Results for zirconium-doped crystals: distance to the site's neighbours, maximum gap near the Fermi level and change in volume per atom

We look at 16 zirconium-doped crystals in this table. The distance to the site's neighbours, maximum gap near the Fermi level and change in volume per atom were calculated with r2SCAN, using VASP.

```
crystal     crystal structure                      defect  mean distance to neighbours (Å)  max. gap near the Fermi level (eV)  change in volume (%)
Hf2SiGeO8                 I-4  Zr-doped, cell of 24 atoms                             2.21                                 5.0                   0.6
ThPtSn           half-Heusler  Zr-doped, cell of 24 atoms                             2.79                                 0.9                  -2.1
GaN                  wurtzite  Zr-doped, cell of 36 atoms                             2.06                                 2.3                   3.1
Y3Sc4N7                   R3m  Zr-doped, cell of 42 atoms                             2.28                                 0.4                  -1.1
MgScSe2I                I-4m2  Zr-doped, cell of 25 atoms                             2.60                                 1.8                   0.6
ScTaO4                   P2/c  Zr-doped, cell of 24 atoms                             2.12                                 4.4                   1.0
Sc2AlIn3N6               P3m1  Zr-doped, cell of 36 atoms                             2.24                                 1.2                   0.4
La2O3                   P-3m1  Zr-doped, cell of 30 atoms                             2.27                                 4.1                  -2.6
SnO2                 P4_2/mnm  Zr-doped, cell of 24 atoms                             2.10                                 2.2                   0.9
Sc2InN3                I4/mmm  Zr-doped, cell of 30 atoms                             2.26                                 0.9                   0.4
Hf2Sn2TeS7                 Cm  Zr-doped, cell of 24 atoms                             2.57                                 0.3                   0.3
TaAlO4                 I4_1md  Zr-doped, cell of 36 atoms                             2.08                                 3.2                   1.2
ScTaSiGeO8              I-4m2  Zr-doped, cell of 48 atoms                             2.22                                 4.3                   1.4
TiGeO4                 I4_1/a  Zr-doped, cell of 24 atoms                             2.19                                 3.0                   2.7
ZnO                  wurtzite  Zr-doped, cell of 36 atoms                             1.99                                 1.3                   3.5
ZnS                    P6_3mc  Zr-doped, cell of 36 atoms                             2.52                                 2.3                   2.0
```

- Zr-doped ZnO has the largest change in volume per atom in the table, at 3.5 %. Zr-doped La2O3 has the smallest change in volume per atom, at -2.6 %.
- The distance to the site's neighbours and the change in volume per atom mostly move in opposite directions here. Where the distance to the site's neighbours is larger, the change in volume per atom is usually smaller.
- Zr-doped ZnS and Zr-doped Hf2SiGeO8 break the pattern. Zr-doped ZnS has the larger distance to the site's neighbours, at 2.52 Å against 2.21 Å. Its change in volume per atom, 2.0 %, is larger than the 0.6 % of Zr-doped Hf2SiGeO8.
- Zr-doped MgScSe2I against Zr-doped La2O3 breaks the tendency too. The distance to the site's neighbours is 2.60 Å for Zr-doped MgScSe2I and 2.27 Å for Zr-doped La2O3, so Zr-doped MgScSe2I has the larger distance to the site's neighbours. Even so, Zr-doped MgScSe2I has the larger change in volume per atom, with 0.6 % against -2.6 %.
- Here is a pair with almost the same distance to the site's neighbours: Zr-doped La2O3 at 2.27 Å, Zr-doped Sc2InN3 at 2.26 Å. The change in volume per atom tells them apart. It is -2.6 % for Zr-doped La2O3 and 0.4 % for Zr-doped Sc2InN3.